For 10 crystals that contain silver, the table gives the band gaps calculated with HSEsol in the unnamed code. Before these calculations, all structures were relaxed with r2SCAN. No calculation is involved in the mean atomic mass, which is taken from the formula.

| crystal | band gap (eV) | mean atomic mass (u) |
|---|---|---|
| Ag2Pt (antifluorite) | 0.000 | 136.94 |
| Ag2AuPdSn2 (P4/nmm) | 0.000 | 126.09 |
| BaAgAs (P6_3/mmc) | 0.524 | 106.71 |
| InAgSe2 (I-42d) | 0.801 | 95.16 |
| SrAgAs (P6_3/mmc) | 0.279 | 90.14 |
| CaAgAs (P6_3/mmc) | 0.237 | 74.29 |
| AgBiO3 (R-3) | 0.000 | 72.97 |
| CsAgMoS4 (F-43m) | 2.587 | 66.42 |
| GaInAg2O4 (C2/m) | 1.679 | 58.03 |
| VAg3O4 (I-42m) | 1.903 | 54.82 |

Down the group, with all else equal, the band gap rises step by step: CaAgAs 0.237 eV, SrAgAs 0.279 eV, BaAgAs 0.524 eV. Where the band gap is larger, the mean atomic mass tends to be lower. Against the tendency, BaAgAs has a larger band gap than AgBiO3 (0.524 eV against 0.000 eV) and still a mean atomic mass that is higher, 106.71 u against 72.97 u.